# Crystals of space group Amm2 that contain nitrogen: lattice parameter a and density

Listed here are 8 crystals of space group Amm2 that contain nitrogen with their lattice parameter a and density. I obtained every value from PBEsol calculations run in CP2K 2026.2.

```
crystal	a (Å)	density (g/cm³)
WPN3	2.76	6.387
TaVWN3	2.79	13.059
Al2B2AsN3	2.89	3.273
Ta3CN2	2.91	14.140
Al2B2SbN3	2.92	3.442
Al2B2PN3	3.01	3.090
Nb4Cr4CN3	3.02	7.959
Al2GaInAs3N	3.93	4.752
```

At the top end of lattice parameter a is Al2GaInAs3N with 3.93 Å. At the bottom end is WPN3 with 2.76 Å. The lattice parameter a and the density do not follow each other in any clear way here.